## A look at crystals of space group P3m1 that contain tantalum through their formation energy and density of states near the Fermi level

Using GPAW 26.7.0 and the PBEsol method, we computed the formation energy and density of states near the Fermi level for 11 crystals of space group P3m1 that contain tantalum, and the table gathers them in one place. One column is different in kind: the mean atomic mass is simply worked out from the formula of each crystal.

| crystal | formation energy (eV/atom) | DOS within 0.2 eV of the Fermi level (states/eV per atom) | mean atomic mass (u) |
|---|---|---|---|
| TiTa | 0.16 | 1.45 | 114.41 |
| TaNbAs2 | 0.12 | 1.18 | 105.92 |
| TaAl | -0.01 | 0.73 | 103.97 |
| Ti3Ta2 | 0.13 | 1.41 | 101.10 |
| Sc3Ta2 | 0.19 | 1.29 | 99.35 |
| Ta2WMoP4 | -0.81 | 0.41 | 95.70 |
| TaNbP2 | -0.15 | 0.54 | 83.95 |
| TaWMo3P5 | -0.75 | 0.40 | 80.75 |
| TaNbN2 | -0.89 | 0.25 | 75.47 |
| TaBC2 | 0.59 | 0.43 | 53.95 |
| TiTaVC3 | -0.69 | 0.33 | 52.63 |

The mean atomic mass and the density of states near the Fermi level are broadly linked, in that crystals with a higher mean atomic mass mostly show a higher density of states near the Fermi level. One exception is TaNbAs2. Its mean atomic mass of 105.92 u is higher than the 101.10 u of Ti3Ta2, but its density of states near the Fermi level, at 1.18 states/eV per atom, is lower than that of Ti3Ta2, at 1.41 states/eV per atom. Another case of this kind involves TaAl and Sc3Ta2. With a higher mean atomic mass of 103.97 u against 99.35 u for Sc3Ta2, TaAl might be expected to follow the tendency, yet its density of states near the Fermi level of 0.73 states/eV per atom is lower than the 1.29 states/eV per atom found for Sc3Ta2.

It is worth keeping in mind that such calculations cannot tell whether every one of these crystals can be produced. Some of them are known only from theory.